## Calculated minimum direct gaps for crystals of space group P3m1

Below are minimum direct gaps of 7 crystals of space group P3m1. None of the values is measured. They were computed in CP2K 2026.2 with PBE. Structure relaxation used a different method: PBEsol. The formula determines the mean atomic mass. No calculation was involved.

```json
[
  {"crystal": "Si2SnC3", "minimum direct gap (eV)": 2.55, "mean atomic mass (u)": 35.2},
  {"crystal": "Al4GaInSb6", "minimum direct gap (eV)": 0.32, "mean atomic mass (u)": 85.3},
  {"crystal": "SrZnCdAs2", "minimum direct gap (eV)": 0.19, "mean atomic mass (u)": 83.1},
  {"crystal": "Al4GaInN6", "minimum direct gap (eV)": 1.53, "mean atomic mass (u)": 31.4},
  {"crystal": "Al4GaInAs6", "minimum direct gap (eV)": 0.68, "mean atomic mass (u)": 61.8},
  {"crystal": "Al4GaInP6", "minimum direct gap (eV)": 1.49, "mean atomic mass (u)": 39.9},
  {"crystal": "Zn3CdO4", "minimum direct gap (eV)": 0.21, "mean atomic mass (u)": 46.6}
]
```

The minimum direct gap and the mean atomic mass tend to move in opposite directions. Crystals with a larger minimum direct gap mostly have a lower mean atomic mass. Si2SnC3 goes against this trend. Its minimum direct gap is larger than that of Al4GaInN6, 2.55 eV against 1.53 eV. Yet its mean atomic mass is higher, 35.2 u against 31.4 u. At the top of the minimum direct gap range is Si2SnC3, with 2.55 eV. At the bottom is SrZnCdAs2, with 0.19 eV. Along Al4GaInN6 1.53 eV, Al4GaInP6 1.49 eV, Al4GaInAs6 0.68 eV, Al4GaInSb6 0.32 eV, one element moves down a group. The minimum direct gap goes down without a break.